**Single layers and their calculated mean nearest-neighbour distance, in-plane Young's modulus and electron affinity**

Below are the mean nearest-neighbour distance, in-plane Young's modulus and electron affinity of 6 single layers. All values were calculated at the PBE level with the unnamed code.

```
crystal  mean nearest-neighbour distance (Å)  in-plane Young's modulus (N/m)  electron affinity (eV)
Ge2SeS                                2.4680                            20.0                    3.36
As2Te3                                2.7321                            34.9                    4.22
As2S3                                 2.3213                            35.9                    4.59
FePTe3                                2.4906                            61.4                    4.65
AlGaSeS                               2.3933                            70.2                    3.83
MoSe2                                 2.5415                           103.7                    3.87
```

The largest mean nearest-neighbour distance in the table belongs to As2Te3 (2.7321 Å), and the smallest to As2S3 (2.3213 Å). The mean nearest-neighbour distance and the electron affinity vary largely independently of each other in these data.